**Calculated values of maximum atomic spin moments for crystals of two elements**

For 7 crystals of two elements, the table gives the maximum atomic spin moments as we calculate them with PBE, using PySCF. A relaxation with PBEsol provides the crystal structures for these calculations. The column of mean atomic masses needs no calculation, since the formula fixes it.

| crystal | structure | mean atomic mass (u) | max. spin moment of an atom (μB) |
|---|---|---|---|
| Co3Ge2 | P-6m2 | 64 | 0.937 |
| Co2Pd | P-6m2 | 75 | 1.909 |
| MoSe2 | Pa-3 | 85 | 2.292 |
| EuSe | rock salt | 115 | 7.026 |
| GdSn3 | Cu3Au type | 128 | 7.302 |
| EuTe | rock salt | 140 | 7.025 |
| GdBi | rock salt | 183 | 7.039 |

In most cases, a higher mean atomic mass goes with a larger maximum atomic spin moment. The tendency does not hold for EuTe and EuSe. Although EuTe has the higher mean atomic mass of the two, 140 u against 115 u, its maximum atomic spin moment of 7.025 μB is smaller than the 7.026 μB of EuSe. Co3Ge2 gives the smallest maximum atomic spin moment we find in this table, 0.937 μB, while GdSn3 gives the largest maximum atomic spin moment, 7.302 μB.